**Outward shift of the neighbours and maximum shift of a host atom of fluorine vacancies**

This data set holds 18 fluorine vacancies with their outward shift of the neighbours and maximum shift of a host atom, all calculated with SevenNet-l3i5 using SevenNet.

| crystal | crystal structure | defect | mean outward shift of neighbours (Å) | max. shift of a host atom (Å) |
|---|---|---|---|---|
| Ta2O2F3 | C2/c | F vacancy (site 1 of 2), cell of 27 atoms | -0.01 | 0.063 |
| Sr3CaHF7 | Amm2 | F vacancy (site 4 of 5), cell of 23 atoms | -0.01 | 0.234 |
| Na3ZrF8 | Cmcm | F vacancy (next to 1 Na and 1 Zr), cell of 23 atoms | -0.01 | 0.770 |
| BaSn2PbF8 | – | F vacancy (site 3 of 4), sheet, cell of 23 atoms | 0.03 | 0.625 |
| RbKAl2F8 | Cmmm | F vacancy (site 3 of 3), cell of 23 atoms | 0.06 | 0.237 |
| AlF3 | R-3c | F vacancy, cell of 31 atoms | 0.07 | 0.097 |
| Mg3NF3 | Pm-3m | F vacancy, cell of 27 atoms | 0.08 | 0.080 |
| Zr3PbO4F6 | Fm-3m | F vacancy, cell of 27 atoms | 0.08 | 0.179 |
| KAuF4 | I4/mcm | F vacancy, cell of 23 atoms | 0.10 | 0.236 |
| CaClF | P6_3/mmc | F vacancy, cell of 23 atoms | 0.11 | 0.186 |
| CaF2 | fluorite | F vacancy, cell of 47 atoms | 0.16 | 0.170 |
| LaMg2Te3F | P-6m2 | F vacancy, +1.6% biaxial strain in the (0001) plane, cell of 27 atoms | 0.16 | 0.159 |
| RbF | P6_3/mmc | F vacancy, cell of 31 atoms | 0.17 | 0.217 |
| KMgF3 | cubic perovskite | F vacancy, cell of 34 atoms | 0.18 | 0.180 |
| Cs2ClF | R-3m | F vacancy, −1.2% biaxial strain in the (0001) plane, cell of 27 atoms | 0.20 | 0.203 |
| KH3F4 | R-3c | F vacancy (next to 3 H), cell of 31 atoms | 0.20 | 0.197 |
| RbMgF3 | P6_3/mmc | F vacancy (site 2 of 2), cell of 29 atoms | 0.28 | 0.316 |
| KBe2BO3F2 | R32 | F vacancy, cell of 35 atoms | 0.51 | 0.510 |

The F vacancy in Na3ZrF8 came out with the largest maximum shift of a host atom (0.770 Å), while the F vacancy in Ta2O2F3 had the smallest (0.063 Å). The outward shift of the neighbours and the maximum shift of a host atom showed no clear relation in this table.